### Computed density and mean nearest-neighbour distance across crystals of three elements

Calculated density and mean nearest-neighbour distance are given for 8 crystals of three elements, using PBEsol as implemented in VASP. Mean atomic masses follow directly from the chemical formulae and were not computed.

```json
[
  {"crystal": "GaPtRe2", "structure": "Pmmm", "density (g/cm³)": 18.12, "mean nearest-neighbour distance (Å)": 2.5072, "mean atomic mass (u)": 159.3},
  {"crystal": "Ta6CN2", "structure": "P312", "density (g/cm³)": 15.67, "mean nearest-neighbour distance (Å)": 2.1511, "mean atomic mass (u)": 125.1},
  {"crystal": "CoCuW2", "structure": "P4/mmm", "density (g/cm³)": 15.38, "mean nearest-neighbour distance (Å)": 2.6006, "mean atomic mass (u)": 122.5},
  {"crystal": "MnCr3Se4", "structure": "P2/m", "density (g/cm³)": 6.64, "mean nearest-neighbour distance (Å)": 2.5280, "mean atomic mass (u)": 65.9},
  {"crystal": "MgSnTe2", "structure": "R-3m", "density (g/cm³)": 5.76, "mean nearest-neighbour distance (Å)": 3.0235, "mean atomic mass (u)": 99.6},
  {"crystal": "Ga3InSb4", "structure": "R3m", "density (g/cm³)": 5.60, "mean nearest-neighbour distance (Å)": 2.6658, "mean atomic mass (u)": 101.4},
  {"crystal": "TaAl10Co", "structure": "R-3", "density (g/cm³)": 4.65, "mean nearest-neighbour distance (Å)": 2.6743, "mean atomic mass (u)": 42.5},
  {"crystal": "Li4PH", "structure": "I4_1/a", "density (g/cm³)": 1.18, "mean nearest-neighbour distance (Å)": 1.9711, "mean atomic mass (u)": 10.0}
]
```

Densities range from 1.18 g/cm³ for Li4PH to 18.12 g/cm³ for GaPtRe2. A higher density mostly goes with a higher mean atomic mass, though not in every case. Compared with Ga3InSb4, MnCr3Se4 has a higher density (6.64 g/cm³ versus 5.60 g/cm³) and yet a lower mean atomic mass (65.9 u versus 101.4 u). The lower density of Ga3InSb4 compared with MnCr3Se4, despite heavier atoms, follows from the room its atoms occupy: the volume per atom is 30.08 Å³ against 16.47 Å³. Density is mean atomic mass divided by volume per atom.